# The net spin moment per atom, mean nearest-neighbour distance and surface energy of films that contain cobalt

The table brings together 21 films that contain cobalt and their net spin moment per atom, mean nearest-neighbour distance and surface energy, every figure the result of a calculation with PBE, run in the unnamed plane-wave code.

```
crystal	crystal structure	film	net moment per atom (μB)	mean nearest-neighbour distance (Å)	surface energy (J/m²)
Co2Pt3Rh(101)	P4/mmm	7.9 Å	0.97	2.558	2.024
CoPd(100)	C2/m	13.1 Å	1.13	2.515	1.542
Fe3Co2Pt(010)	Cmmm	5.8 Å	2.16	2.511	2.458
CoAg(11-20)	R-3m	5.4 Å	0.89	2.464	1.117
Fe3CoNiPt(010)	Amm2	3.7 Å	1.98	2.459	2.229
Co9Cu(010)	Amm2	12.5 Å	1.52	2.439	2.545
FeCo(110)	CsCl type	6.0 Å	2.26	2.427	2.331
Fe2CoNi(100)	Imm2	6.2 Å	2.00	2.421	2.174
MnFeCoNi(110)	P4mm	6.1 Å	2.19	2.420	2.020
CoNiPt(11-20)	P3m1	4.0 Å	1.06	2.413	2.024
Mn2CoSi(110)	F-43m	4.0 Å	2.01	2.410	2.291
Al5CoNi4(110)	P4/m	4.6 Å	0.02	2.409	2.079
MnFe2Co(010)	Imm2	8.1 Å	2.25	2.406	2.385
Co2Ni3Cu2(11-20)	R3m	5.0 Å	0.80	2.404	2.124
CoCu(11-20)	WC type	5.0 Å	0.88	2.384	1.935
Co4Ni2Rh(11-20)	R3m	3.8 Å	1.41	2.352	2.275
Co2Cu(100)	I4/mmm	3.8 Å	1.25	2.350	2.129
Na2CoSnO4(010)	C2/m	4.7 Å	0.46	2.055	0.930
Fe3CoB2(110)	Fmm2	3.6 Å	1.33	1.991	2.578
GaCoAgO3(100)	Pmn2_1	8.0 Å	0.50	1.969	0.277
MgCoO2(100)	Pmn2_1	8.2 Å	0.75	1.913	0.947
```

No crystal in the table has a surface energy above that of Fe3CoB2(110), which comes to 2.578 J/m², and none falls below that of GaCoAgO3(100), at 0.277 J/m². On the whole, crystals with a larger net spin moment per atom also have a higher surface energy, though the rule is not strict.

One pair that breaks the pattern is MnFeCoNi(110) and Fe3CoB2(110). Although MnFeCoNi(110) has a larger net spin moment per atom (2.19 μB, compared with 1.33 μB for Fe3CoB2(110)), its surface energy is lower (2.020 J/m², compared with 2.578 J/m²). Another pair that goes against the trend is CoAg(11-20) and Al5CoNi4(110). Although CoAg(11-20) has a larger net spin moment per atom (0.89 μB, against 0.02 μB for Al5CoNi4(110)), its surface energy is lower: 1.117 J/m² as opposed to 2.079 J/m². A mean surface energy of 0.718 J/m² for the 3 crystals that contain oxygen compares with 2.126 J/m² for all the others.